### Table of elastic constant C44, shear modulus and mean nearest-neighbour distance for crystals of space group P4/nmm

This table covers 13 crystals of space group P4/nmm. For each one it gives the elastic constant C44, shear modulus and mean nearest-neighbour distance. We calculated these with PBEsol, using the unnamed plane-wave code.

```
crystal     C44 (GPa)  shear modulus (GPa)  mean nearest-neighbour distance (Å)
LaRuC              14                   35                               2.3961
NaMgAs             16                   21                               2.7755
La2SbTe3           28                   33                               3.2045
NaMnP              34                   35                               2.4712
MnInGe             52                   50                               2.5807
HfTaN              56                   85                               2.1897
LaMgBN             58                   57                               1.9557
ThCu2Ge2           75                   54                               2.5567
ZrNbN2             85                  148                               2.1910
BaSrHfSnO6         88                  100                               2.2176
Cr4AlGa            96                  106                               2.4354
HfSiS              97                   99                               2.5776
HfTiC2            168                  184                               2.1583
```

Of all the crystals, La2SbTe3 has the largest mean nearest-neighbour distance (3.2045 Å). LaMgBN has the smallest mean nearest-neighbour distance (1.9557 Å). The shear modulus and the mean nearest-neighbour distance tend to move in opposite directions. A crystal with a higher shear modulus usually has a smaller mean nearest-neighbour distance. Compare Cr4AlGa with LaMgBN. The shear modulus is higher for Cr4AlGa (106 GPa) than for LaMgBN (57 GPa). But the mean nearest-neighbour distance of Cr4AlGa (2.4354 Å) is larger than that of LaMgBN (1.9557 Å).